Calculations with MACE-MPA-0 in MACE provide the change in volume per atom and distance to the site's neighbours of the 10 point defects in crystals that contain bromine shown in the table below.

| crystal | crystal structure | defect | change in volume (%) | mean distance to neighbours (Å) |
|---|---|---|---|---|
| Cu6As2P3Br3 | R3 | Pb-doped, cell of 28 atoms | 2.3 | 3.115 |
| Na4Br3Cl | Pm-3m | 8.33% Te | 4.4 | 3.043 |
| NaTiBrN | R3m | 25% S | -2.6 | 3.064 |
| Li4Br3Cl | Pm-3m | Te-doped, cell of 32 atoms | 5.6 | 2.823 |
| Na4BrCl3 | Immm | 6.25% Mg, −0.75% biaxial strain in the (100) plane | -1.1 | 2.621 |
| RbSn2AsBr2 | P-6m2 | S-doped, cell of 24 atoms | -0.8 | 3.226 |
| SrLi4S2Br2 | P4/mmm | Ag-doped, cell of 36 atoms | 0.4 | 2.399 |
| SrLi4Se2Br2 | P4/mmm | Cl-doped, cell of 36 atoms | -0.9 | 2.530 |
| Ag2BrCl | R-3m | 7.14% Zn, −1.5% biaxial strain in the (0001) plane | 0.4 | 2.610 |
| NaLiBrCl | R3m | Te-doped, −1.5% biaxial strain in the (0001) plane, cell of 28 atoms | 2.8 | 2.975 |

The distance to the site's neighbours and the change in volume per atom show no discernible correlation here. Of the crystals listed, S-doped RbSn2AsBr2 has the largest distance to the site's neighbours, at 3.226 Å, and Ag-doped SrLi4S2Br2 the smallest distance to the site's neighbours, at 2.399 Å.